**Table of lattice parameter a, lattice parameter b and band gap: crystals of space group Cmmm that contain fluorine**

The table lists the lattice parameter a, lattice parameter b and band gap of 11 crystals of space group Cmmm that contain fluorine, calculated with PBE in SIESTA 5.4.2. No calculation enters the mean atomic mass, which the formula alone fixes.

```json
[
  {"crystal": "MgCrF4", "a (Å)": 6.6491, "mean atomic mass (u)": 25.38, "b (Å)": 6.70, "band gap (eV)": 0.00},
  {"crystal": "MgPdF4", "a (Å)": 6.7305, "mean atomic mass (u)": 34.45, "b (Å)": 6.77, "band gap (eV)": 0.00},
  {"crystal": "YAg2Te2F", "a (Å)": 8.0820, "mean atomic mass (u)": 96.47, "b (Å)": 9.18, "band gap (eV)": 0.00},
  {"crystal": "GaCuF4", "a (Å)": 6.8212, "mean atomic mass (u)": 34.88, "b (Å)": 7.43, "band gap (eV)": 0.00},
  {"crystal": "Li2YTe2F", "a (Å)": 8.0298, "mean atomic mass (u)": 62.83, "b (Å)": 9.31, "band gap (eV)": 0.49},
  {"crystal": "AlCuF4", "a (Å)": 6.8558, "mean atomic mass (u)": 27.75, "b (Å)": 7.67, "band gap (eV)": 0.71},
  {"crystal": "Rb2YTe2F", "a (Å)": 8.8358, "mean atomic mass (u)": 89.01, "b (Å)": 9.20, "band gap (eV)": 0.76},
  {"crystal": "LiFeF4", "a (Å)": 6.4735, "mean atomic mass (u)": 23.13, "b (Å)": 6.84, "band gap (eV)": 0.81},
  {"crystal": "Na2YTe2F", "a (Å)": 8.3762, "mean atomic mass (u)": 68.18, "b (Å)": 9.18, "band gap (eV)": 0.87},
  {"crystal": "MgNiF4", "a (Å)": 6.6052, "mean atomic mass (u)": 26.50, "b (Å)": 6.65, "band gap (eV)": 1.36},
  {"crystal": "MgCdF4", "a (Å)": 6.9955, "mean atomic mass (u)": 35.45, "b (Å)": 7.02, "band gap (eV)": 4.09}
]
```

Where the lattice parameter b is larger, the lattice parameter a is usually larger too. Li2YTe2F and Na2YTe2F run against this tendency: Li2YTe2F has the larger lattice parameter b (9.31 Å against 9.18 Å), yet its lattice parameter a is smaller, 8.0298 Å against 8.3762 Å.